**Table of density of states near the Fermi level, Fermi velocity and mean nearest-neighbour distance for crystals that contain hafnium**

Calculated values of the density of states near the Fermi level, Fermi velocity and mean nearest-neighbour distance follow for 8 crystals that contain hafnium. The method is LDA, and the program is the unnamed code.

| crystal | structure | DOS within 0.2 eV of the Fermi level (states/eV per atom) | mean Fermi velocity (×10⁵ m/s) | mean nearest-neighbour distance (Å) |
|---|---|---|---|---|
| HfN | rock salt | 0.3 | 11.13 | 2.2340 |
| Hf2CN | P4/mmm | 0.2 | 9.08 | 2.2598 |
| HfWC2 | R-3m | 0.3 | 6.21 | 2.1964 |
| HfSnPbC | Pmm2 | 0.4 | 5.31 | 2.3365 |
| Hf2Au | I4/mmm | 0.4 | 5.08 | 2.9135 |
| Hf2Ag | I4/mmm | 0.4 | 4.87 | 2.9394 |
| LiHf2 | I4/mmm | 0.6 | 4.25 | 2.9643 |
| Hf2Zn | I4/mmm | 0.8 | 3.82 | 2.8378 |

The mean nearest-neighbour distance ranges from 2.1964 Å for HfWC2 to 2.9643 Å for LiHf2. A larger mean nearest-neighbour distance generally goes with a lower Fermi velocity. Compare Hf2Ag with Hf2Zn: the mean nearest-neighbour distance is 2.9394 Å and 2.8378 Å, so Hf2Ag has the larger mean nearest-neighbour distance. The Fermi velocity of Hf2Ag (4.87 ×10⁵ m/s) is nevertheless higher than that of Hf2Zn (3.82 ×10⁵ m/s).